Table of formation energy and volume per atom for crystals of space group P6/mmm

In the following table, 6 crystals of space group P6/mmm are compared by their formation energy and volume per atom, as calculated with PET-OMat-S in UPET 0.3.1.

```
crystal   formation energy (eV/atom)  volume per atom (Å³)
ZrNb3B8                       -0.774                   9.6
NbSi2                         -0.060                  14.9
Li3N                          -0.427                  11.1
LuNi5                         -0.338                  13.2
ZrCo6Ge6                      -0.339                  13.3
YCd3Si2                        0.110                  21.9
```

In most cases, a crystal with a larger volume per atom than another also has the higher formation energy of the two. Compared with LuNi5, ZrCo6Ge6 has a larger volume per atom (13.3 Å³ versus 13.2 Å³) but a lower formation energy (-0.339 eV/atom versus -0.338 eV/atom), contrary to the general pattern. Among these crystals, YCd3Si2 shows the largest volume per atom (21.9 Å³), while ZrNb3B8 shows the smallest (9.6 Å³).